We calculated density and volume per atom for 9 crystals that contain carbon with MACE-MPA-0 in MACE, and the results are collected in the table below. Mean atomic mass is listed for reference only. It comes from the formula, not from the calculations.

| crystal | structure | mean atomic mass (u) | density (g/cm³) | volume per atom (Å³) |
|---|---|---|---|---|
| Al2CS | P-4m2 | 24.51 | 2.7 | 15.302 |
| Ba3C | P6_3/mcm | 106.00 | 3.8 | 45.818 |
| Rb2PtC2 | P-3m1 | 78.01 | 5.0 | 25.930 |
| Zr4Al3C6 | P6_3/mmc | 39.84 | 5.3 | 12.448 |
| LaNiC2 | Amm2 | 55.41 | 6.6 | 13.914 |
| Fe3C2 | Pnma | 38.31 | 7.9 | 8.028 |
| TaNbC2 | Pm | 74.47 | 10.1 | 12.285 |
| ZrTa2C3 | P-3m1 | 81.53 | 11.6 | 11.713 |
| Ta7NbC2N2 | Pm | 117.63 | 14.4 | 13.599 |

Ba3C comes out on top for volume per atom with 45.818 Å³, while Fe3C2 sits at the bottom with 8.028 Å³. In most cases a higher density goes along with a smaller volume per atom. Ta7NbC2N2 and Fe3C2 are a case where it does not hold. Ta7NbC2N2 has 14.4 g/cm³ for density and Fe3C2 has 7.9 g/cm³, yet the volume per atom of Ta7NbC2N2 is larger, at 13.599 Å³ against 8.028 Å³. Why is Ta7NbC2N2 denser than Fe3C2 despite its larger volume per atom? Its atoms weigh more on average, 117.63 u compared with 38.31 u, and that outweighs the extra volume.